In this table, 19 sulfur-doped crystals appear with their change in volume per atom, substitution energy, gap between filled and empty levels and distance to the site's neighbours. None of the numbers were measured. All were calculated with r2SCAN in the unnamed plane-wave code.

```
crystal,crystal structure,defect,change in volume (%),substitution energy (eV),gap between filled and empty levels (eV),mean distance to neighbours (Å)
MnCN2,R-3m,"S-doped, cell of 32 atoms",2.65,3.0,0.00,1.587
SiB3,Imma,"S-doped, cell of 32 atoms",0.84,-0.4,0.87,1.913
CaV2O6,C2/m,"S-doped, cell of 54 atoms",2.58,2.8,2.30,2.061
SiO2,P6_322,"S-doped, cell of 36 atoms",1.65,4.4,4.98,2.099
GaCuO2,Pna2_1,"S-doped, cell of 32 atoms",3.43,1.7,0.29,2.200
MgZnSi2N4,P2_1,"S-doped, cell of 32 atoms",4.81,3.9,0.00,2.221
Si3Ge3N8,P-6,"S-doped, cell of 42 atoms",3.13,4.6,0.00,2.245
Ca2Ga2O5,Ima2,"S-doped, cell of 36 atoms",4.58,4.1,2.48,2.251
NbGaO4,C2/m,"S-doped, cell of 36 atoms",3.29,4.2,2.94,2.253
SrTiO3,I4/mcm,"S-doped, cell of 40 atoms",3.34,4.4,1.96,2.296
GaCuSe2,I-42d,"S-doped, cell of 32 atoms",-0.98,-0.3,0.61,2.305
Sr3Ti2O7,I4/mmm,"S-doped, cell of 48 atoms",2.70,4.2,1.89,2.330
Sc4AlN5,I4/m,"S-doped, cell of 30 atoms",3.70,1.4,0.00,2.418
CdCuAgSnSe4,I-4,"S-doped, cell of 40 atoms",-0.73,-0.1,0.04,2.460
Mg2ZnCdSe4,I-42m,"S-doped, cell of 32 atoms",-0.89,-0.3,2.26,2.471
Al4GaSb5,Imm2,"S-doped, cell of 30 atoms",-1.69,0.1,0.00,2.504
CdGeP2,I-42d,"S-doped, cell of 32 atoms",0.74,0.3,0.00,2.541
KMo3Se3,P6_3/m,"S-doped, cell of 28 atoms",-0.62,-0.3,0.00,2.547
CdTe,wurtzite,"S-doped, cell of 36 atoms",-1.76,-0.3,1.15,2.599
```

Across the table, a higher substitution energy is mostly found in crystals whose change in volume per atom is larger. For S-doped Sc4AlN5 and S-doped SiO2 the tendency is reversed: change in volume per atom 3.70 % against 1.65 %, substitution energy 1.4 eV against 4.4 eV, so S-doped Sc4AlN5 has the larger change in volume per atom but the lower substitution energy. S-doped SiB3 and S-doped Al4GaSb5 form a further exception. The change in volume per atom of S-doped SiB3, 0.84 %, is larger than the -1.69 % of S-doped Al4GaSb5, whereas the substitution energy of S-doped SiB3, -0.4 eV, is lower than the 0.1 eV of S-doped Al4GaSb5. Of the entries, 4 contain selenium. Their mean change in volume per atom is -0.80 %, while the remaining crystals average 2.27 %. The defects are neutral, and their energies are for atoms exchanged with the pure elements.